### Mean nearest-neighbour distance, band gap and density across crystals of space group C2

The table we put together listed the mean nearest-neighbour distance, band gap and density of 13 crystals of space group C2, all calculated with PBE in the unnamed plane-wave code.

| crystal | mean nearest-neighbour distance (Å) | band gap (eV) | density (g/cm³) |
|---|---|---|---|
| Ti3GeO8 | 1.79 | 3.488 | 2.0 |
| LuTaO4 | 1.98 | 2.997 | 9.0 |
| AgAu3As4O12 | 1.77 | 1.563 | 4.6 |
| Ag3AuAs4O12 | 1.79 | 1.124 | 4.8 |
| ScAlGa2In4N8 | 2.01 | 1.096 | 5.8 |
| YSc4InN6 | 2.26 | 0.763 | 5.3 |
| YSc4GaN6 | 2.23 | 0.531 | 4.9 |
| Te2Se | 2.68 | 0.381 | 5.8 |
| YSc4AlN6 | 2.21 | 0.306 | 4.5 |
| GaB6As | 1.82 | 0.000 | 4.0 |
| Ta3NbP4 | 2.53 | 0.000 | 9.9 |
| TaNb3P4 | 2.54 | 0.000 | 7.6 |
| Cu2As2O7 | 1.74 | 0.000 | 4.4 |

Of all the crystals, Ta3NbP4 had the highest density, 9.9 g/cm³, and Ti3GeO8 had the lowest density, 2.0 g/cm³. We saw mean nearest-neighbour distance follow density in the main, so that a higher density usually went with a larger mean nearest-neighbour distance. LuTaO4 and YSc4InN6 were among the cases that broke the trend. With 9.0 g/cm³, LuTaO4 had a density that was higher than the 5.3 g/cm³ of YSc4InN6, and still its mean nearest-neighbour distance of 1.98 Å was smaller than the 2.26 Å of YSc4InN6. Going down the group in the series YSc4AlN6 4.5 g/cm³, YSc4GaN6 4.9 g/cm³, YSc4InN6 5.3 g/cm³, the density rose at every step.